**Worked example: work function and density of states near the Fermi level of films that contain niobium**

Here 12 films that contain niobium are compared by their work function and density of states near the Fermi level, each value calculated with PBEsol as implemented in SIESTA. Structural relaxation was not part of these runs: it had been done before with PBE.

| crystal | crystal structure | film | work function (eV) | DOS within 0.2 eV of the Fermi level (states/eV per atom) |
|---|---|---|---|---|
| NbReSi4(100) | C2/m | 4.0 Å | 4.5 | 0.99 |
| NbNi2Ge(100) | Pmmn | 6.0 Å | 4.4 | 0.97 |
| NbPd3(100) | I4/mmm | 7.9 Å | 4.6 | 0.94 |
| NbW2Mo3(010) | Amm2 | 6.8 Å | 4.5 | 0.92 |
| NbPt2(010) | Immm | 9.9 Å | 4.4 | 0.87 |
| TiNb3N4(100) | Imm2 | 4.4 Å | 3.4 | 0.75 |
| TiNbN2(11-20) | P3m1 | 6.4 Å | 3.1 | 0.60 |
| NbP(11-20) | WC type | 8.3 Å | 3.9 | 0.53 |
| Ti2NbN3(001) | I4/mmm | 12.9 Å | 3.1 | 0.48 |
| TiNbSi4(010) | Amm2 | 7.1 Å | 4.4 | 0.48 |
| Ti3NbN4(110) | P4/mmm | 8.6 Å | 2.9 | 0.45 |
| Nb6C5(110) | C2/m | 13.6 Å | 2.8 | 0.44 |

Density of states near the Fermi level and work function tend to move together here, a higher density of states near the Fermi level mostly coming with a larger work function. Against the tendency, TiNb3N4(100) combines a higher density of states near the Fermi level than TiNbSi4(010) (0.75 states/eV per atom against 0.48 states/eV per atom) with a work function that is smaller (3.4 eV against 4.4 eV). Another exception appears with NbNi2Ge(100) and NbW2Mo3(010): NbNi2Ge(100) has the higher density of states near the Fermi level (0.97 states/eV per atom against 0.92 states/eV per atom), yet its work function is smaller than that of NbW2Mo3(010) (4.4 eV against 4.5 eV). The 4 crystals that contain nitrogen have a mean work function of 3.1 eV. The others average 4.2 eV.